We begin with a table of 12 films with (001) faces and their electron affinity, ionisation energy, surface energy and band gap. The values come from calculations with PBE, carried out in GPAW 26.7.0.

```json
[
  {"crystal": "SiO2(001)", "crystal structure": "P4_32_12", "film": "7.1 Å", "electron affinity (eV)": 4.504, "ionisation energy (eV)": 8.09, "surface energy (J/m²)": 1.86, "band gap (eV)": 3.588},
  {"crystal": "PtSiS(001)", "crystal structure": "P2_13", "film": "11.7 Å", "electron affinity (eV)": 4.915, "ionisation energy (eV)": 5.48, "surface energy (J/m²)": 1.07, "band gap (eV)": 0.569},
  {"crystal": "LiCl(001)", "crystal structure": "rock salt", "film": "10.3 Å", "electron affinity (eV)": 1.264, "ionisation energy (eV)": 7.11, "surface energy (J/m²)": 0.12, "band gap (eV)": 5.841},
  {"crystal": "GeSnO4(001)", "crystal structure": "P2_1/c", "film": "9.9 Å", "electron affinity (eV)": 6.852, "ionisation energy (eV)": 7.55, "surface energy (J/m²)": 1.21, "band gap (eV)": 0.698},
  {"crystal": "SrTe2(001)", "crystal structure": "Pa-3", "film": "7.9 Å", "electron affinity (eV)": 3.553, "ionisation energy (eV)": 5.15, "surface energy (J/m²)": 0.21, "band gap (eV)": 1.595},
  {"crystal": "SrMoO4(001)", "crystal structure": "I4_1/a", "film": "6.1 Å", "electron affinity (eV)": 3.343, "ionisation energy (eV)": 7.09, "surface energy (J/m²)": 0.36, "band gap (eV)": 3.742},
  {"crystal": "ScTaO4(001)", "crystal structure": "P2/c", "film": "5.1 Å", "electron affinity (eV)": 3.872, "ionisation energy (eV)": 6.82, "surface energy (J/m²)": 1.15, "band gap (eV)": 2.947},
  {"crystal": "InAs(001)", "crystal structure": "Pa-3", "film": "11.3 Å", "electron affinity (eV)": 4.412, "ionisation energy (eV)": 4.75, "surface energy (J/m²)": 0.34, "band gap (eV)": 0.340},
  {"crystal": "RbBH4(001)", "crystal structure": "F-43m", "film": "7.0 Å", "electron affinity (eV)": 0.980, "ionisation energy (eV)": 6.57, "surface energy (J/m²)": 0.08, "band gap (eV)": 5.587},
  {"crystal": "ZrO2(001)", "crystal structure": "P2_1/c", "film": "10.6 Å", "electron affinity (eV)": 3.219, "ionisation energy (eV)": 7.11, "surface energy (J/m²)": 1.21, "band gap (eV)": 3.896},
  {"crystal": "CsCl(001)", "crystal structure": "rock salt", "film": "14.2 Å", "electron affinity (eV)": 1.133, "ionisation energy (eV)": 5.77, "surface energy (J/m²)": 0.09, "band gap (eV)": 4.634},
  {"crystal": "HfO2(001)", "crystal structure": "Pbca", "film": "5.1 Å", "electron affinity (eV)": 4.310, "ionisation energy (eV)": 7.11, "surface energy (J/m²)": 1.54, "band gap (eV)": 2.801}
]
```

If we compare the electron affinity with the band gap, we see a general tendency for a larger electron affinity to come with a smaller band gap. SiO2(001) and SrTe2(001) are one example that goes against this tendency. SiO2(001) has the larger electron affinity (4.504 eV against 3.553 eV), but its band gap is larger: 3.588 eV against 1.595 eV.

The tendency does not hold for GeSnO4(001) and InAs(001) either. Of the two, GeSnO4(001) has the larger electron affinity, 6.852 eV against 4.412 eV for InAs(001), while its band gap, 0.698 eV, is larger than the 0.340 eV found for InAs(001). Among the crystals in the table, LiCl(001) has the largest band gap (5.841 eV), and InAs(001) has the smallest band gap (0.340 eV).